# Maximum zone-centre phonon frequency without LO shift, longitudinal speed of sound, elastic constant C11 and Poisson's ratio of crystals of space group I-4m2

With PET-OMAD-S in UPET 0.3.1, the maximum zone-centre phonon frequency without LO shift, longitudinal speed of sound, elastic constant C11 and Poisson's ratio were calculated for 8 crystals of space group I-4m2. The results are listed in the table.

| crystal | max. phonon at Γ, no LO shift (cm⁻¹) | longitudinal speed of sound (km/s) | C11 (GPa) | Poisson's ratio |
|---|---|---|---|---|
| Al2GaN3 | 758.80 | 8.886 | 368.01 | 0.26 |
| ScAl2In2N5 | 709.33 | 6.943 | 271.58 | 0.32 |
| Si5Ge3C2 | 612.52 | 7.056 | 197.04 | 0.26 |
| Ga2BP3 | 644.31 | 6.786 | 190.03 | 0.25 |
| Al2GaP3 | 441.55 | 6.872 | 148.24 | 0.27 |
| AlGa2As2P | 376.81 | 5.202 | 127.74 | 0.27 |
| Al2GaAs3 | 375.13 | 5.215 | 122.58 | 0.27 |
| KLiHgTe2 | 269.10 | 2.303 | 45.09 | 0.34 |

Of all entries, the longitudinal speed of sound of Al2GaN3 is highest (8.886 km/s). That of KLiHgTe2 is lowest (2.303 km/s). Crystals with a higher elastic constant C11 mostly have a higher longitudinal speed of sound as well. This is a tendency, not a strict rule.

ScAl2In2N5 is an exception. Its elastic constant C11 is higher than that of Si5Ge3C2 (271.58 GPa against 197.04 GPa). Yet its longitudinal speed of sound, 6.943 km/s, is lower than that of Si5Ge3C2, 7.056 km/s. For Al2GaN3 8.886 km/s, Al2GaP3 6.872 km/s, Al2GaAs3 5.215 km/s, a single element moves down its group. Each step lowers the longitudinal speed of sound.